For 7 crystals of space group P4mm that contain oxygen, the band gaps given here were computed with SCAN, using VASP 6.6.1. The geometries are taken from an earlier relaxation carried out with r2SCAN. The mean atomic mass needs no calculation of this kind, since it is fixed by the formula of each crystal.

<table>
<tr><th>crystal</th><th>mean atomic mass (u)</th><th>band gap (eV)</th></tr>
<tr><td>MgCdPb2O4</td><td>77</td><td>1.28</td></tr>
<tr><td>BaHfSnPbO6</td><td>74</td><td>3.07</td></tr>
<tr><td>ZrSnPb2O6</td><td>72</td><td>2.69</td></tr>
<tr><td>BaSrZrHfO6</td><td>59</td><td>3.91</td></tr>
<tr><td>MgCdGe2O4</td><td>43</td><td>0.50</td></tr>
<tr><td>MgZn2CdO4</td><td>41</td><td>0.00</td></tr>
<tr><td>MgCdCu2O4</td><td>41</td><td>0.00</td></tr>
</table>

Crystals with a higher mean atomic mass tend to have a larger band gap as well, though the trend is not strict. Among the crystals that break the pattern are MgCdPb2O4 and BaSrZrHfO6, where a higher mean atomic mass for MgCdPb2O4 (77 u against 59 u) goes with a smaller band gap (1.28 eV against 3.91 eV). Separating out the 4 crystals that contain cadmium gives a mean band gap of 0.45 eV for that group and 3.22 eV for the remainder.